**Table of lattice parameter a and Young's modulus for crystals with the hcp structure**

For 6 crystals with the hcp structure, the lattice parameter a and Young's modulus were calculated with MEAM using LAMMPS 22 Jul 2025. The results are collected in the following table.

```
crystal,a (Å),Young's modulus (GPa)
Co,2.5023,221.26
Al,2.8324,84.84
Zr,3.2308,102.60
Y,3.6464,59.16
Pd,2.7405,145.31
Ir,2.7108,555.40
```

The lattice parameter a ranges from 2.5023 Å for Co to 3.6464 Å for Y. As a rule, though not without exceptions, a larger lattice parameter a is accompanied by a lower Young's modulus. Against this tendency, Zr has a larger lattice parameter a than Al (3.2308 Å and 2.8324 Å) but a higher Young's modulus (102.60 GPa and 84.84 GPa). A similar lattice parameter a does not imply a similar Young's modulus. For Pd and Ir, the lattice parameter a is 2.7405 Å and 2.7108 Å, respectively, while the Young's modulus is 145.31 GPa and 555.40 GPa.